Calculations with PBE+D3, carried out in CP2K, gave the density, minimum direct gap and mean nearest-neighbour distance of 6 crystals that contain cadmium shown in the table. The mean atomic mass was not calculated but followed directly from the formula of each crystal.

```json
[
  {"crystal": "Cd2SbPS6", "structure": "Cm", "density (g/cm³)": 4.03, "minimum direct gap (eV)": 1.393, "mean nearest-neighbour distance (Å)": 2.31, "mean atomic mass (u)": 57.0},
  {"crystal": "ZnCdSe2", "structure": "P-4m2", "density (g/cm³)": 5.41, "minimum direct gap (eV)": 0.783, "mean nearest-neighbour distance (Å)": 2.52, "mean atomic mass (u)": 83.9},
  {"crystal": "ZnCdTeSe", "structure": "P3m1", "density (g/cm³)": 5.54, "minimum direct gap (eV)": 0.679, "mean nearest-neighbour distance (Å)": 2.56, "mean atomic mass (u)": 96.1},
  {"crystal": "CdCl2", "structure": "R-3m", "density (g/cm³)": 4.00, "minimum direct gap (eV)": 3.520, "mean nearest-neighbour distance (Å)": 2.67, "mean atomic mass (u)": 61.1},
  {"crystal": "Cd2TeSe", "structure": "P3m1", "density (g/cm³)": 5.58, "minimum direct gap (eV)": 0.198, "mean nearest-neighbour distance (Å)": 2.71, "mean atomic mass (u)": 107.8},
  {"crystal": "CdI2", "structure": "R-3m", "density (g/cm³)": 5.50, "minimum direct gap (eV)": 2.210, "mean nearest-neighbour distance (Å)": 3.02, "mean atomic mass (u)": 122.1}
]
```

Among these crystals, the mean nearest-neighbour distance reached its maximum of 3.02 Å for CdI2 and its minimum of 2.31 Å for Cd2SbPS6. In most cases, a higher mean atomic mass was accompanied by a larger mean nearest-neighbour distance. For ZnCdSe2 and CdCl2, the relation was reversed: ZnCdSe2 had the higher mean atomic mass (83.9 u, compared with 61.1 u), yet its mean nearest-neighbour distance (2.52 Å) was smaller than that of CdCl2 (2.67 Å).